Calculated lattice parameter a, c-axis Drude plasma energy and c-axis product of resistivity and mean free path of crystals of the NiAs type

The table below lists the lattice parameter a, c-axis Drude plasma energy and c-axis product of resistivity and mean free path of 11 crystals of the NiAs type, as calculated with r2SCAN in the unnamed code.

```
crystal  a (Å)  c-axis Drude plasma energy (eV)  c-axis product of resistivity and mean free path (×10⁻¹⁶ Ω m²)
TaP      3.294                             3.52                                                            19.4
TaN      2.948                             4.52                                                            16.6
IrSn     3.988                             5.24                                                            14.7
ScTe     4.144                             3.89                                                            12.7
NbPt     4.046                             4.74                                                            10.8
NbS      3.299                             6.07                                                             8.7
TiP      3.512                             4.67                                                             8.5
NbRh     3.902                             5.65                                                             8.4
NiS      3.415                             5.57                                                             7.3
NiSe     3.654                             6.03                                                             6.3
AlRh     2.856                             7.99                                                             5.7
```

The lattice parameter a and the c-axis Drude plasma energy appear to vary independently of each other in this set. The lattice parameter a ranges from 2.856 Å for AlRh to 4.144 Å for ScTe. With lattice parameter a values of 3.294 Å and 3.299 Å, TaP and NbS are nearly matched, but the c-axis Drude plasma energy of TaP (3.52 eV) differs clearly from that of NbS (6.07 eV).